We ran PBE calculations in the unnamed code on 11 crystals that contain barium, and the table shows the resulting formation energy and maximum zone-centre phonon frequency without LO shift. These results say nothing about whether every crystal listed here can be synthesised, and some are known only from calculations.

| crystal | structure | formation energy (eV/atom) | max. phonon at Γ, no LO shift (cm⁻¹) |
|---|---|---|---|
| BaCaNb2O6 | P4/mmm | -2.782 | 651.10 |
| BaSrHf2O6 | Pmm2 | -3.309 | 745.63 |
| Ba3Ca3InBiO2 | P-4m2 | -1.393 | 344.91 |
| K2BaSi4 | Ima2 | -0.173 | 482.24 |
| BaEuSi4 | P-3m1 | -0.436 | 407.45 |
| Ba2MnO3 | C2/c | -2.188 | 538.12 |
| BaZrS3 | P6_3/mmc | -1.797 | 359.64 |
| Ba3Ca3AlBiO2 | P-4m2 | -1.323 | 353.62 |
| Ba2TiTaO6 | P4/mmm | -3.021 | 583.78 |
| BaCdBiF | P4/nmm | -1.739 | 196.52 |
| BaGeO3 | R32 | -1.806 | 733.60 |

Looking at the formation energy, the values span from -3.309 eV/atom for BaSrHf2O6 to -0.173 eV/atom for K2BaSi4. Sorting the table by maximum zone-centre phonon frequency without LO shift shows the formation energy mostly falling, so crystals with a higher maximum zone-centre phonon frequency without LO shift usually have a lower formation energy. One exception to this is K2BaSi4, which has a higher maximum zone-centre phonon frequency without LO shift than BaCdBiF (482.24 cm⁻¹ against 196.52 cm⁻¹), yet its formation energy of -0.173 eV/atom is higher than the -1.739 eV/atom of BaCdBiF. BaSrHf2O6 and BaGeO3 match closely in maximum zone-centre phonon frequency without LO shift (745.63 cm⁻¹ versus 733.60 cm⁻¹) but are well apart in formation energy, where BaSrHf2O6 has -3.309 eV/atom and BaGeO3 has -1.806 eV/atom. For the 7 crystals that contain oxygen, the formation energy averages -2.260 eV/atom, whereas the other crystals come to -1.036 eV/atom on average.